Calculated values of ionisation energy and band gap for 6 single layers follow. Method: PBE+D3. Program: CP2K 2026.2. Structures: relaxed with PBE before these calculations.

| crystal | ionisation energy (eV) | band gap (eV) |
|---|---|---|
| MgSnI4Br2 | 6.57 | 1.24 |
| GaS | 6.33 | 2.28 |
| MgSnI6 | 6.40 | 1.02 |
| GaTe | 5.27 | 1.39 |
| Ga3Te2S | 5.48 | 1.70 |
| MgSnBr6 | 7.30 | 2.04 |

Sorting by the ionisation energy gives no recognizable order in the band gap.